**Crystals that contain lithium: calculated band gap, density and volume per atom**

What follows is a table of 10 crystals that contain lithium together with their band gap, density and volume per atom, each value calculated with LAK in VASP.

```
crystal,structure,band gap (eV),density (g/cm³),volume per atom (Å³)
Li2MnN2,P-3m1,1.32,3.818,8.4
Li8PbO6,R-3,2.95,4.232,9.4
LiNbO3,R-3,4.23,4.260,11.5
Li2GaRh,F-43m,0.00,5.651,13.7
Li2ZnGe,F-43m,0.30,4.355,14.5
LiAs,P4/mmm,0.00,4.149,16.4
LiAlSi,half-Heusler,0.69,1.988,17.3
NaLi2AgS2,P-4m2,2.49,3.030,19.1
NaLi2Sb,Heusler,1.18,3.304,19.9
LiMg,P-3m1,0.00,1.209,21.5
```

Across the table, crystals with a higher density mostly have a smaller volume per atom, although the link is not strict. One exception is Li2ZnGe compared with Li2MnN2. Although the density of Li2ZnGe is higher, at 4.355 g/cm³ against 3.818 g/cm³, its volume per atom of 14.5 Å³ is larger than the 8.4 Å³ of Li2MnN2. Although Li2ZnGe has the larger volume per atom, it is the denser of the two because its atoms are heavier on average, with a mean atomic mass of 38.0 u against 19.4 u for Li2MnN2. Since density is the mean atomic mass divided by the volume per atom, the heavier atoms account for the difference. Of the crystals in the table, LiMg has the largest volume per atom, at 21.5 Å³, and Li2MnN2 the smallest volume per atom, at 8.4 Å³.